Crystals that contain hydrogen: band gap, volume per atom and effective hole mass

The following table contains calculated values of the band gap, volume per atom and effective hole mass for 7 crystals that contain hydrogen. The calculations were carried out in CP2K 2026.2 with PBE. It should be noted that the mean atomic mass is taken from the formula rather than from the calculations.

```json
[
  {"crystal": "CaMgH4", "structure": "I4_1md", "band gap (eV)": 2.767, "mean atomic mass (u)": 11, "volume per atom (Å³)": 12.6, "hole mass (mₑ)": 0.91},
  {"crystal": "Na3LiH4", "structure": "Pm-3m", "band gap (eV)": 3.600, "mean atomic mass (u)": 10, "volume per atom (Å³)": 12.9, "hole mass (mₑ)": 1.03},
  {"crystal": "SrCaH4", "structure": "P4/nmm", "band gap (eV)": 0.586, "mean atomic mass (u)": 22, "volume per atom (Å³)": 15.3, "hole mass (mₑ)": 0.31},
  {"crystal": "Sr3ReH7", "structure": "P6_3/mmc", "band gap (eV)": 0.879, "mean atomic mass (u)": 41, "volume per atom (Å³)": 15.7, "hole mass (mₑ)": 2.33},
  {"crystal": "BiHS", "structure": "P4/nmm", "band gap (eV)": 0.310, "mean atomic mass (u)": 81, "volume per atom (Å³)": 17.4, "hole mass (mₑ)": 0.47},
  {"crystal": "CaBHO3", "structure": "P2_1/c", "band gap (eV)": 4.944, "mean atomic mass (u)": 17, "volume per atom (Å³)": 11.0, "hole mass (mₑ)": 3.07},
  {"crystal": "Li2PdH4", "structure": "I4/mmm", "band gap (eV)": 1.280, "mean atomic mass (u)": 18, "volume per atom (Å³)": 9.7, "hole mass (mₑ)": 1.23}
]
```

As a rule, the crystals with the higher mean atomic mass are those with the smaller band gap. This does not hold for Sr3ReH7 and SrCaH4. The mean atomic mass of Sr3ReH7 is higher (41 u against 22 u), but its band gap is larger (0.879 eV against 0.586 eV). CaBHO3 is found to have the largest band gap in the table (4.944 eV), while BiHS has the smallest (0.310 eV). Measured band gaps are usually larger than those calculated with PBE.